**Band gap, density and lattice parameter a in crystals of space group Pccn**

Below are band gap, density and lattice parameter a for 6 crystals of space group Pccn. The values come from PBEsol calculations run in VASP.

```
crystal,band gap (eV),density (g/cm³),a (Å)
SnO2,0.509,4.617,5.804
GeO2,3.226,3.596,4.969
As2O3,2.858,4.242,4.865
SiO2,5.549,2.410,4.734
Y2O3,3.089,5.201,3.911
CO2,5.767,3.037,3.876
```

5.804 Å for SnO2 is the largest lattice parameter a listed. The smallest is 3.876 Å, for CO2. The table shows a tendency: a larger lattice parameter a goes mostly with a smaller band gap. The tendency does not always hold. For GeO2, the lattice parameter a is larger than for As2O3 (4.969 Å against 4.865 Å), and still its band gap is larger (3.226 eV against 2.858 eV). Nearly equal lattice parameter a (3.911 Å for Y2O3, 3.876 Å for CO2) comes here with clearly different band gap, 3.089 eV against 5.767 eV.